Data brief: density, volume per atom and formation energy of crystals that contain indium

The table lists the density, volume per atom and formation energy of 9 crystals that contain indium, calculated with PBEsol in VASP. No calculation was needed for the mean atomic mass, which followed from the formula.

| crystal | structure | density (g/cm³) | mean atomic mass (u) | volume per atom (Å³) | formation energy (eV/atom) |
|---|---|---|---|---|---|
| Li3InO2 | Cmce | 3.587 | 28 | 12.94 | -1.26 |
| V2GaInO8 | P2 | 5.551 | 35 | 10.33 | -2.12 |
| YScInN3 | C2/m | 6.320 | 48 | 12.73 | -1.23 |
| Rb2LiInCl6 | R-3m | 3.209 | 51 | 26.15 | -1.68 |
| Ga4InP5 | I-4m2 | 4.319 | 55 | 21.09 | -0.35 |
| LiInPb2O6 | Pmm2 | 6.992 | 63 | 15.01 | -1.10 |
| InSe | I4/mcm | 6.081 | 97 | 26.46 | -0.41 |
| GaInTlSb3 | Imm2 | 6.289 | 126 | 33.19 | 0.01 |
| In2AgAu4Sn | Pmm2 | 12.974 | 156 | 19.90 | -0.14 |

Where the mean atomic mass was higher, the volume per atom was usually larger too. Against this, LiInPb2O6 had a higher mean atomic mass than Rb2LiInCl6 (63 u and 51 u), while its volume per atom was smaller (15.01 Å³ and 26.15 Å³).

GaInTlSb3 had the largest volume per atom, at 33.19 Å³, and V2GaInO8 the smallest, at 10.33 Å³. The 3 crystals that contain oxygen had a mean volume per atom of 12.76 Å³. The others had a mean of 23.25 Å³.